## Crystals of two elements: Fermi velocity, degree of spin polarisation near the Fermi level and net spin moment per atom

This table presents the Fermi velocity, degree of spin polarisation near the Fermi level and net spin moment per atom of 9 crystals of two elements. The values were computed with PBE using GPAW. Before the calculations, the structures were relaxed with PBEsol.

```
crystal          mean Fermi velocity (×10⁵ m/s)  degree of spin polarisation (%)  net moment per atom (μB)
FePt (I4_1/amd)                            3.13                            55.60                      1.63
FeNi (I4_1/amd)                            2.62                            64.76                      1.63
Co3Pd (Cmmm)                               2.87                            75.50                      1.37
Co3Ag (Pmmm)                               2.78                            71.50                      1.25
FeMo (Cmme)                                4.43                             2.44                      1.05
CoCu (P4/nmm)                              3.43                            60.29                      0.75
CoRu (P4/nmm)                              3.73                            12.33                      0.62
Ni3Pd (Cmmm)                               2.48                            78.73                      0.57
CoIr3 (Pmmm)                               4.14                             4.11                      0.32
```

- The extremes of the Fermi velocity in this set are FeMo, at 4.43 ×10⁵ m/s, and Ni3Pd, at 2.48 ×10⁵ m/s, the former being the highest and the latter the lowest.
- A higher degree of spin polarisation near the Fermi level is usually accompanied by a lower Fermi velocity in this table.
- Not every pair follows the trend. Co3Pd, whose degree of spin polarisation near the Fermi level is higher than that of FeNi (75.50 % versus 64.76 %), has a Fermi velocity of 2.87 ×10⁵ m/s, which is higher than the 2.62 ×10⁵ m/s found for FeNi.